For 12 crystals of space group R3m that contain nitrogen, minimum optical phonon frequency, minimum direct gap and effective electron mass were calculated with PBEsol, using the unnamed plane-wave code.

```
crystal     min. optical phonon at Γ (cm⁻¹)  minimum direct gap (eV)  electron mass (mₑ)
ZnSiN2                                  164                      0.7                0.23
Y2ScInN4                                 91                      1.4                0.37
CaAsCN                                  100                      1.5                1.37
HfGeN2                                  129                      1.4                0.54
AuCSN                                   -68                      1.4                0.48
Ge2SnN4                                 123                      1.0                0.15
Y2GaInN4                                 21                      1.2                0.32
Al2InB2N5                                73                      1.0                0.47
Sc3GaInN5                                86                      1.7                0.52
ZrSi2N4                                 135                      2.2                0.82
ZrSn2N4                                  85                      1.0                0.17
Al2GaInBN5                               69                      1.1                0.28
```

The minimum direct gap is largest for ZrSi2N4, at 2.2 eV, and smallest for ZnSiN2, at 0.7 eV. The minimum direct gap and the effective electron mass tend to rise together: a larger minimum direct gap mostly comes with a larger effective electron mass. Compare Ge2SnN4 and ZnSiN2: the minimum direct gap is larger for Ge2SnN4 (1.0 eV, against 0.7 eV), but the effective electron mass is smaller (0.15 mₑ, against 0.23 mₑ).

Where the table shows a negative frequency, the mode is imaginary. The structure in this form is then not stable.